## Calculated Young's modulus and lattice parameter a across crystals with the fcc structure

Calculations with PET-OMat-S in UPET 0.3.1 supply the Young's modulus and lattice parameter a of the 9 crystals with the fcc structure gathered in the following table.

```
crystal,Young's modulus (GPa),a (Å)
Sn,21.4,4.8201
Li,16.5,4.3150
Hf,102.4,4.4745
Rb,4.9,7.1502
Bi,29.9,4.9964
Ge,75.0,4.2593
Fe,226.9,3.4574
Sr,14.3,6.0318
La,28.2,5.2726
```

With 226.9 GPa, Fe has the highest Young's modulus in the table, and Rb has the lowest, at 4.9 GPa. Crystals with a higher Young's modulus mostly have a smaller lattice parameter a. Against this tendency, Bi has a higher Young's modulus than Li (29.9 GPa against 16.5 GPa) but a larger lattice parameter a (4.9964 Å against 4.3150 Å).